Exercise on crystals that contain copper: density of states near the Fermi level and Fermi velocity

We start from 10 crystals that contain copper. For each of them the table gives the density of states near the Fermi level and Fermi velocity, calculated at the r2SCAN+rVV10 level with VASP 6.6.1. Each crystal structure was first relaxed with r2SCAN, and the calculations started from these geometries.

| crystal | structure | DOS within 0.2 eV of the Fermi level (states/eV per atom) | mean Fermi velocity (×10⁵ m/s) |
|---|---|---|---|
| AlCu2Ru | Heusler | 0.60 | 3.8 |
| InCu2Ag | F-43m | 0.26 | 13.4 |
| Ni2CuSi | Heusler | 0.50 | 6.3 |
| CuBiTe2 | R-3m | 0.26 | 6.2 |
| ZnCuSe2 | R3m | 0.48 | 4.5 |
| AlCu2Pt | Heusler | 0.30 | 10.8 |
| GaCuAu2 | Heusler | 0.27 | 12.7 |
| CuIr | R-3m | 1.13 | 3.8 |
| Nb2CuRu | P4/mmm | 0.74 | 3.2 |
| CuAg | R-3m | 0.27 | 12.8 |

In most cases, the crystal with the higher density of states near the Fermi level has the lower Fermi velocity. The tendency does not hold for AlCu2Pt and CuBiTe2. The density of states near the Fermi level of AlCu2Pt is higher, 0.30 states/eV per atom against 0.26 states/eV per atom, but its Fermi velocity, 10.8 ×10⁵ m/s, is higher than that of CuBiTe2, 6.2 ×10⁵ m/s.